The table below lists the formation energy and effective electron mass of 7 crystals of space group Cmmm, all calculated with PBEsol in ABINIT 10.8.3. These results say nothing about whether each crystal can be made in practice, and some of the crystals exist only as calculated structures.

```
crystal     formation energy (eV/atom)  electron mass (mₑ)
Ba2SrZr3O9                     −3.3561                 0.5
TiSiO4                         −2.9159                 0.8
ZrGeO4                         −2.5175                 0.4
Y2ScAlN4                       −1.5562                 0.2
Mg7ZnSe8                       −1.1473                 0.3
ScAlGa2N4                      −0.9386                 0.2
ScAlIn2N4                      −0.6549                 0.2
```

There is a general tendency in the table for a larger effective electron mass to go along with a lower formation energy. One exception is TiSiO4. Its effective electron mass of 0.8 mₑ is larger than the 0.5 mₑ of Ba2SrZr3O9, but its formation energy, at −2.9159 eV/atom, is higher than that of Ba2SrZr3O9, at −3.3561 eV/atom. No crystal here exceeds ScAlIn2N4 in formation energy, which reaches −0.6549 eV/atom, and none falls below Ba2SrZr3O9, at −3.3561 eV/atom. The 3 crystals that contain oxygen have a mean formation energy of −2.9298 eV/atom, while the rest average −1.0742 eV/atom.